## Mean nearest-neighbour distance and density of crystals of three elements

The table gives calculated values of the mean nearest-neighbour distance and density for 11 crystals of three elements. The calculations were done in VASP with LDA.

| crystal | mean nearest-neighbour distance (Å) | density (g/cm³) |
|---|---|---|
| CaMg2Bi2 (P-3m1) | 2.9527 | 5.913 |
| ZrAgGe2 (P4/nmm) | 2.7252 | 8.305 |
| GaAl3As4 (Cm) | 2.4371 | 4.175 |
| ZrNb2C3 (P-3m1) | 2.2462 | 7.539 |
| Si5SnAs8 (Pm) | 2.3747 | 4.433 |
| CdHgO2 (P4/nmm) | 2.3312 | 10.804 |
| Mg5ZnS6 (R3) | 2.3706 | 2.456 |
| HgZnTe2 (P-4m2) | 2.6595 | 7.166 |
| BaMg14Ga (Amm2) | 3.0218 | 2.449 |
| AlIn3P4 (Cm) | 2.4388 | 4.369 |
| TiV2B6 (R-3m) | 1.9051 | 5.121 |

Looking at the density, the two ends of the range are CdHgO2 with 10.804 g/cm³ and BaMg14Ga with 2.449 g/cm³. Knowing the mean nearest-neighbour distance of a crystal here does not say much about its density.